# Density and volume per atom of crystals that contain gallium, calculated values

I computed the density and volume per atom for 18 crystals that contain gallium with SevenNet-l3i5+D3(BJ), using SevenNet, and collect the results in the following table. I obtained the mean atomic mass from the formula of each crystal, not from the calculations.

```json
[
  {"crystal": "Ga8Se5S3", "structure": "Cm", "density (g/cm³)": 4.66, "volume per atom (Å³)": 23.38, "mean atomic mass (u)": 66},
  {"crystal": "Ga4Se3S", "structure": "Cm", "density (g/cm³)": 4.78, "volume per atom (Å³)": 23.77, "mean atomic mass (u)": 68},
  {"crystal": "GaInAsP", "structure": "R3m", "density (g/cm³)": 4.98, "volume per atom (Å³)": 24.23, "mean atomic mass (u)": 73},
  {"crystal": "ScGaO3", "structure": "R3c", "density (g/cm³)": 5.02, "volume per atom (Å³)": 10.77, "mean atomic mass (u)": 33},
  {"crystal": "GaSe", "structure": "P6_3mc", "density (g/cm³)": 5.03, "volume per atom (Å³)": 24.56, "mean atomic mass (u)": 74},
  {"crystal": "AlGa2N3", "structure": "P3m1", "density (g/cm³)": 5.19, "volume per atom (Å³)": 11.12, "mean atomic mass (u)": 35},
  {"crystal": "AlGaO3", "structure": "R-3", "density (g/cm³)": 5.21, "volume per atom (Å³)": 9.22, "mean atomic mass (u)": 29},
  {"crystal": "GaAgSeS", "structure": "I2_12_12_1", "density (g/cm³)": 5.23, "volume per atom (Å³)": 22.93, "mean atomic mass (u)": 72},
  {"crystal": "Al4GaIn3N8", "structure": "Cm", "density (g/cm³)": 5.29, "volume per atom (Å³)": 12.44, "mean atomic mass (u)": 40},
  {"crystal": "GaTe", "structure": "C2/m", "density (g/cm³)": 5.68, "volume per atom (Å³)": 28.86, "mean atomic mass (u)": 99},
  {"crystal": "GaSb", "structure": "zinc blende", "density (g/cm³)": 5.78, "volume per atom (Å³)": 27.49, "mean atomic mass (u)": 96},
  {"crystal": "AlGaIn2O6", "structure": "P-3m1", "density (g/cm³)": 6.13, "volume per atom (Å³)": 11.43, "mean atomic mass (u)": 42},
  {"crystal": "Ga2InN3", "structure": "Cmc2_1", "density (g/cm³)": 6.42, "volume per atom (Å³)": 12.77, "mean atomic mass (u)": 49},
  {"crystal": "Ga3InO6", "structure": "R3", "density (g/cm³)": 6.57, "volume per atom (Å³)": 10.62, "mean atomic mass (u)": 42},
  {"crystal": "GaIn2N3", "structure": "Imm2", "density (g/cm³)": 6.62, "volume per atom (Å³)": 14.27, "mean atomic mass (u)": 57},
  {"crystal": "GaIn3N4", "structure": "P3m1", "density (g/cm³)": 6.64, "volume per atom (Å³)": 14.70, "mean atomic mass (u)": 59},
  {"crystal": "Sr2TaGaO6", "structure": "I4/m", "density (g/cm³)": 6.97, "volume per atom (Å³)": 12.43, "mean atomic mass (u)": 52},
  {"crystal": "GaAuTeSe", "structure": "I2_12_12_1", "density (g/cm³)": 7.14, "volume per atom (Å³)": 27.50, "mean atomic mass (u)": 118}
]
```

Crystals with a larger volume per atom mostly have a higher mean atomic mass as well. The tendency does not hold for AlGa2N3 and Ga3InO6: although the volume per atom of AlGa2N3 (11.12 Å³) is larger than that of Ga3InO6 (10.62 Å³), the mean atomic mass of AlGa2N3 (35 u) is lower than that of Ga3InO6 (42 u). Among these crystals, the volume per atom of GaTe is largest, at 28.86 Å³, while that of AlGaO3 is smallest, at 9.22 Å³. The 5 crystals that contain oxygen have a mean volume per atom of 10.89 Å³. For the others the mean is 20.62 Å³.